For 11 crystals that contain manganese, the maximum atomic spin moment, volume per atom and formation energy were calculated with PBE, using VASP. The results are gathered in the table below.

```
crystal      structure  max. spin moment of an atom (μB)  volume per atom (Å³)  formation energy (eV/atom)
Mn3NiSi2        Pmc2_1                               2.0                 11.54                      −0.323
MnRe11Si4         Amm2                               2.3                 14.13                      −0.097
Mn3Cr2Fe          Amm2                               0.1                 11.20                       0.121
Mn4CrGeC        Cmc2_1                               3.0                 11.18                      −0.060
Li2MnMo3O8      P6_3mc                               4.3                 10.87                      −1.985
Nb2MnNi6As4     Pmn2_1                               2.6                 13.69                      −0.253
MnCo2Au           Pmm2                               3.5                 13.50                       0.093
Mn2PbBi           Amm2                               3.4                 21.73                       0.337
Zr4MnP          P4/mcc                               1.7                 18.99                      −0.510
Mn3FeP8           P2/m                               1.0                 13.18                      −0.475
LuMnC2            Pnma                               0.0                 10.34                      −0.082
```

Among the crystals in the table, Mn2PbBi has the largest volume per atom (21.73 Å³), and LuMnC2 has the smallest volume per atom (10.34 Å³). The maximum atomic spin moment and the volume per atom seem to vary independently of each other in this table.